The table below lists the effective electron mass and volume per atom of 9 crystals that contain tellurium, as calculated with PBE+rVV10L in VASP 6.6.1. The mean atomic mass is not a calculated result. It follows directly from the chemical formula.

| crystal | structure | mean atomic mass (u) | electron mass (mₑ) | volume per atom (Å³) |
|---|---|---|---|---|
| WMoTe2S2 | P3m1 | 99.9 | 0.55 | 21.344 |
| CaTe | rock salt | 83.8 | 0.35 | 32.074 |
| SrTe | rock salt | 107.6 | 0.34 | 37.237 |
| WMoTe2Se2 | P3m1 | 115.5 | 0.51 | 22.980 |
| WMoTe4 | P-6m2 | 131.7 | 0.45 | 25.496 |
| WMoTe2Se2 | P-6m2 | 115.5 | 0.68 | 23.053 |
| PbTe | rock salt | 167.4 | 0.13 | 34.548 |
| Mo2TeSeS2 | P3m1 | 77.1 | 0.66 | 20.521 |
| BaTe | rock salt | 132.5 | 0.35 | 43.555 |

The effective electron mass tends to decrease as the volume per atom increases. Crystals whose volume per atom is larger mostly show a smaller effective electron mass. This does not hold for WMoTe2Se2 (P-6m2) and WMoTe2S2. The volume per atom is 23.053 Å³ for WMoTe2Se2 (P-6m2) and 21.344 Å³ for WMoTe2S2, whereas the effective electron mass is 0.68 mₑ for WMoTe2Se2 (P-6m2) and 0.55 mₑ for WMoTe2S2, so that the effective electron mass of WMoTe2Se2 (P-6m2) is larger. At 0.68 mₑ, the effective electron mass of WMoTe2Se2 (P-6m2) is the largest in this set. That of PbTe, at 0.13 mₑ, is the smallest.